## Minimum direct gap and electron affinity for films that contain oxygen

This table gives the minimum direct gap and electron affinity of 8 films that contain oxygen. Every value was computed with TM using VASP 6.6.1. Structures used here were relaxed beforehand with HSE06.

| crystal | crystal structure | film | minimum direct gap (eV) | electron affinity (eV) |
|---|---|---|---|---|
| Ga2O3(010) | Pbcn | 10.0 Å | 1.19 | 5.500 |
| GaBiTeO6(11-20) | P312 | 10.4 Å | 2.55 | 4.571 |
| NbGaO4(001) | P2/c | 9.9 Å | 2.80 | 4.115 |
| ZnSiO3(11-20) | R-3 | 9.5 Å | 3.04 | 4.084 |
| ScZrTaO6(100) | P4_2nm | 9.6 Å | 3.67 | 3.970 |
| CaSnO3(10-11) | R-3 | 18.2 Å | 1.88 | 3.206 |
| HfO2(110) | P2_1/c | 7.2 Å | 3.26 | 2.831 |
| SrTa2O6(10-11) | P-31m | 10.4 Å | 4.35 | 2.755 |

SrTa2O6(10-11) has the largest minimum direct gap in the table, at 4.35 eV, and Ga2O3(010) the smallest, at 1.19 eV. As a rule, though not always, the entries with a larger minimum direct gap show a smaller electron affinity. NbGaO4(001) and CaSnO3(10-11) run against this tendency: NbGaO4(001) has the larger minimum direct gap of the two (2.80 eV against 1.88 eV), yet its electron affinity is larger (4.115 eV against 3.206 eV).